### Calculated shear modulus and electronic permittivity for crystals that contain gallium

This table holds the calculated shear modulus and electronic permittivity of 12 crystals that contain gallium. The calculations were done in Quantum ESPRESSO 7.5 at the PBE level.

```
crystal            shear modulus (GPa)  electronic relative permittivity
GaP (zinc blende)                   51                             10.77
AlGaInP3 (Cm)                       42                              9.98
AlGa2P3 (P3m1)                      50                              9.76
ScGaN2 (P3m1)                       59                              6.57
GaN (zinc blende)                  102                              6.10
GaN (wurtzite)                     104                              5.96
Al2GaInN4 (P-42m)                   92                              5.75
GaAl3N4 (P-43m)                    115                              4.90
Al5GaN6 (P31m)                     118                              4.72
AlGaIn2O6 (P-6m2)                   80                              4.28
CsKGaAgF6 (F-43m)                    9                              2.46
GaF3 (R-3c)                         43                              2.31
```

Looking at the shear modulus column, the values range from 9 GPa for CsKGaAgF6 up to 118 GPa for Al5GaN6. There is no clear connection between the shear modulus and the electronic permittivity of these crystals. If you take only the 6 crystals that contain nitrogen, the mean shear modulus is 98 GPa, compared with 46 GPa for the rest.